## Crystals that contain lead: minimum direct gaps

The table below lists the minimum direct gaps of 9 crystals that contain lead, calculated at the WC level with FLEUR MaX-R8.1. All structures were first relaxed at the PBEsol level. The mean atomic mass is derived from the formula, not from the calculations.

```
crystal           structure  minimum direct gap (eV)  mean atomic mass (u)
Pb2SeS               Pmn2_1                     0.15                 131.4
Pb3Te2Se              P-3m1                     0.49                 159.3
CdPbSe2                R-3m                     0.66                 119.4
PbTe               P6_3/mmc                     1.03                 167.4
TlPbBr3    cubic perovskite                     1.38                 130.3
CsPbBr3              I4/mcm                     1.64                 116.0
Sr2TiPbO6              I4/m                     1.74                  52.6
PbZrO3     cubic perovskite                     2.36                  69.3
PbF2                   Pnma                     4.47                  81.7
```

- Of the crystals listed, PbF2 has the largest minimum direct gap (4.47 eV) and Pb2SeS the smallest (0.15 eV).
- There is a general tendency for the mean atomic mass to be lower where the minimum direct gap is larger.
- Compare PbTe with Pb2SeS: minimum direct gap 1.03 eV against 0.15 eV, mean atomic mass 167.4 u against 131.4 u. Here the larger minimum direct gap comes with a higher mean atomic mass, contrary to the tendency.
- For the 3 entries that contain selenium, the mean minimum direct gap is 0.43 eV. The remaining entries have a mean of 2.10 eV.